Worked example: minimum direct gaps of crystals that contain gallium

For this exercise, 11 crystals that contain gallium were calculated with PBE+D3(BJ) in CP2K 2026.2, and the table gives their minimum direct gaps. The crystal structures used here had been relaxed beforehand with r2SCAN. The mean atomic mass is not a result of the calculations. It follows directly from the chemical formula.

\begin{tabular}{lrrr}
\hline
crystal & structure & minimum direct gap (eV) & mean atomic mass (u) \\
\hline
AlGa2AsP2 & P3m1 & 1.337 & 50.55 \\
GaAgSe2 & I-42d & 0.361 & 83.88 \\
AlGa2N3 & Imm2 & 2.467 & 34.74 \\
AlGa4As5 & R3m & 0.636 & 68.05 \\
Al4GaP5 & Imm2 & 1.664 & 33.25 \\
GaAlN2 & P-4m2 & 2.820 & 31.18 \\
GaAgTe2 & I-42d & 0.311 & 108.20 \\
Ga3PN2 & Imm2 & 0.240 & 44.69 \\
Ga3In4AsP6 & Cm & 0.722 & 66.37 \\
Al2Ga3Sb5 & C2 & 0.591 & 87.19 \\
AgGaS2 & I-42d & 1.082 & 60.43 \\
\hline
\end{tabular}

- In this set, no crystal has a minimum direct gap above that of GaAlN2 (2.820 eV), and none has one below that of Ga3PN2 (0.240 eV).
- Here the mean atomic mass and the minimum direct gap tend to move in opposite directions.
- Not every pair follows this. Although AlGa4As5 has a higher mean atomic mass than Ga3PN2 (68.05 u against 44.69 u), its minimum direct gap is larger (0.636 eV against 0.240 eV).